In the table I have put together the Fermi velocity, density, density of states near the Fermi level and mean nearest-neighbour distance of 6 crystals of two elements. I calculated every value myself in the unnamed plane-wave code at the PBEsol level.

| crystal | structure | mean Fermi velocity (×10⁵ m/s) | density (g/cm³) | DOS within 0.2 eV of the Fermi level (states/eV per atom) | mean nearest-neighbour distance (Å) |
|---|---|---|---|---|---|
| ThSb | rock salt | 6.032 | 9.42 | 0.732 | 3.15 |
| InBi | P4/nmm | 6.648 | 9.21 | 0.269 | 3.13 |
| InSn | CsCl type | 13.341 | 7.42 | 0.511 | 3.24 |
| TiSn | NiAs type | 2.716 | 6.45 | 0.731 | 2.78 |
| NbP2 | P6/mmm | 6.393 | 5.97 | 0.693 | 2.52 |
| V2F | Fmmm | 3.027 | 5.60 | 0.812 | 1.91 |

Of all the crystals in the table, ThSb has the highest density (9.42 g/cm³) and V2F the lowest (5.60 g/cm³). In general I found that a larger mean nearest-neighbour distance goes together with a higher density, but not in every case. I noticed at least one case that does not fit. With 3.24 Å, the mean nearest-neighbour distance of InSn is larger than the 3.15 Å of ThSb, but the density of InSn is lower, at 7.42 g/cm³ against 9.42 g/cm³.